**Crystals of space group F-43m that contain germanium, with calculated formation energy, band gap and lattice parameter a**

This entry gives formation energy, band gap and lattice parameter a for 6 crystals of space group F-43m that contain germanium. The values come from LDA calculations in ABINIT.

```
crystal  formation energy (eV/atom)  band gap (eV)  a (Å)
TiGeO4                        -2.54           4.53   8.09
GeCO4                         -1.26           3.83   7.05
GeSnO4                        -1.55           2.21   8.33
Li2AuGe                       -0.55           0.00   6.07
Li2AgGe                       -0.38           0.00   6.09
Li2CuGe                       -0.38           0.00   5.78
```

The 3 crystals that contain oxygen have a mean band gap of 3.52 eV. The others have a mean band gap of 0.00 eV. A larger band gap mostly goes with a lower formation energy in this table. GeCO4 goes against this: its band gap is larger than that of GeSnO4 (3.83 eV against 2.21 eV), yet its formation energy is higher (-1.26 eV/atom against -1.55 eV/atom).